### Crystals of space group I-4m2 that contain arsenic: band gaps

Band gaps were calculated for 10 crystals of space group I-4m2 that contain arsenic with G0W0@PBEsol in VASP 6.6.1 and are collected below. Crystal structures were relaxed with PBEsol before these calculations. Mean atomic mass: taken from the formula, not computed.

| crystal | mean atomic mass (u) | band gap (eV) |
|---|---|---|
| AlIn2As3 | 80.2 | 0.9 |
| Al2GaSb2As | 73.7 | 1.0 |
| AlGa2SbAs2 | 73.0 | 1.0 |
| AlIn2As2P | 72.9 | 1.3 |
| Al2InAs3 | 65.6 | 1.8 |
| AlGa2As3 | 65.2 | 1.7 |
| Al2GaAs3 | 58.1 | 1.9 |
| AlGa2As2P | 57.9 | 1.9 |
| AlGa2AsP2 | 50.5 | 2.0 |
| Al2GaAsP2 | 43.4 | 2.1 |

Where the band gap is larger, the mean atomic mass is mostly lower. Al2InAs3 and AlGa2As3 go against the trend. Band gap: 1.8 eV and 1.7 eV. Mean atomic mass: 65.6 u and 65.2 u, so the mean atomic mass of Al2InAs3 is higher.